## The density, Young's modulus and elastic constant C33 of crystals of space group R3m

For 6 crystals of space group R3m, the density, Young's modulus and elastic constant C33 were calculated with PET-MAD-S 1.6+D3(BJ), using UPET. The table collects the results.

```
crystal     density (g/cm³)  Young's modulus (GPa)  C33 (GPa)
B7Sb4P3                 5.2                    249      329.5
Al3GaAs3P               3.8                    105      146.3
Al3Ga2As5               4.4                    102      140.3
AlGa3Sb3As              5.2                     82      117.1
ScSbTeSe2               5.5                     64       58.1
GaTlGe2Te2              6.3                     44       48.0
```

The highest density belongs to GaTlGe2Te2 (6.3 g/cm³), the lowest density to Al3GaAs3P (3.8 g/cm³). As a rule, though not without exceptions, a higher Young's modulus goes with a lower density in this table.

B7Sb4P3 and Al3Ga2As5 go against the tendency. With 249 GPa against 102 GPa, the Young's modulus of B7Sb4P3 is higher, while its density, 5.2 g/cm³, is higher than that of Al3Ga2As5, 4.4 g/cm³. Averaged over the 3 crystals that contain aluminium, the density is 4.5 g/cm³. For the remaining crystals it is 5.7 g/cm³.